Elastic constant C11, maximum zone-centre phonon frequency without LO shift and elastic constant C12 across crystals that contain germanium

Table of elastic constant C11, maximum zone-centre phonon frequency without LO shift and elastic constant C12 for 18 crystals that contain germanium. The calculations were done in VASP with PBE. The mean atomic mass doesn't depend on the calculations at all. It follows from the formula.

```
crystal       structure  C11 (GPa)  mean atomic mass (u)  max. phonon at Γ, no LO shift (cm⁻¹)  C12 (GPa)
SiGeO4            F-43m     154.78                    27                                1122.5      112.4
HfGeO4            F-43m     112.02                    53                                1006.3       89.0
Zn3Si2GeN6         P31m     276.86                    34                                 951.0      108.5
GeSiC2              R3m     440.34                    31                                 897.1       83.2
GeO2             P3_121      58.75                    35                                 882.4       19.8
ZrHfGe2O8         I-4m2     340.22                    45                                 861.1       73.4
GeO2           P4_2/mnm     257.26                    35                                 786.2      141.9
GeO2             rutile     257.34                    35                                 786.1      141.8
GeSnN2              R3m     204.88                    55                                 755.9       59.0
SiGe             P6_3mc     152.63                    50                                 470.1       39.3
SiGe        zinc blende     130.57                    50                                 399.1       45.6
Si3Ge5            P-43m     125.46                    56                                 390.0       43.7
NbGe2Sn           P-4m2      62.71                    89                                 262.0       48.2
TaGe        zinc blende      99.29                   127                                 233.4       85.2
ZnRhIrGe          F-43m     238.96                   108                                 203.7      181.7
GeSn3             P-4m2      72.54                   107                                 197.7       18.9
Na2CdGe           F-43m      42.23                    58                                 180.4       22.7
Ge2PbSe3          P-3m1      98.27                    98                                 175.4       21.8
```

In most cases the crystal with the higher elastic constant C12 also has the higher elastic constant C11. SiGeO4 and ZrHfGe2O8 don't fit this. The elastic constant C12 of SiGeO4 is higher (112.4 GPa vs. 73.4 GPa), but its elastic constant C11 of 154.78 GPa is lower than the 340.22 GPa of ZrHfGe2O8. ZnRhIrGe comes out with the highest elastic constant C12, 181.7 GPa. The lowest elastic constant C12 belongs to GeSn3, at 18.9 GPa.

Calculations of this kind don't show whether all of these crystals can be made, and some exist only on paper.